The table lists the calculated bulk modulus and Young's modulus of 14 crystals that contain arsenic, obtained with PBEsol in the unnamed plane-wave code.

| crystal | structure | bulk modulus (GPa) | Young's modulus (GPa) |
|---|---|---|---|
| In5As2P3 | Imm2 | 62 | 77.31 |
| BaCd2As2 | P-3m1 | 52 | 72.95 |
| ThSc3As4 | Pm-3m | 94 | 136.30 |
| Ac4AsPH4Br2 | C2/m | 56 | 94.05 |
| Mo2AsP | P-6m2 | 219 | 324.33 |
| Hf4BiAsP2 | P-6m2 | 134 | 193.47 |
| Al3InBAs5 | R3m | 73 | 93.53 |
| GaIn2As2N | I-4m2 | 78 | 89.06 |
| Mg3Cu3As4 | P-43m | 72 | 37.07 |
| Cs4CdAsP | R3m | 13 | 15.30 |
| In2SbAs | P-4m2 | 49 | 58.13 |
| Mo3AsP2 | P-62c | 225 | 327.92 |
| Ga7AsP6 | Cm | 83 | 128.15 |
| Mg2AsI | P3m1 | 23 | 23.47 |

The Young's modulus ranges from 15.30 GPa for Cs4CdAsP to 327.92 GPa for Mo3AsP2. A higher Young's modulus mostly goes with a higher bulk modulus. One exception is BaCd2As2, whose Young's modulus (72.95 GPa) is higher than that of Mg3Cu3As4 (37.07 GPa) while its bulk modulus (52 GPa) is lower than that of Mg3Cu3As4 (72 GPa). Likewise, Ac4AsPH4Br2 has a higher Young's modulus than GaIn2As2N (94.05 GPa vs. 89.06 GPa) but a lower bulk modulus (56 GPa vs. 78 GPa).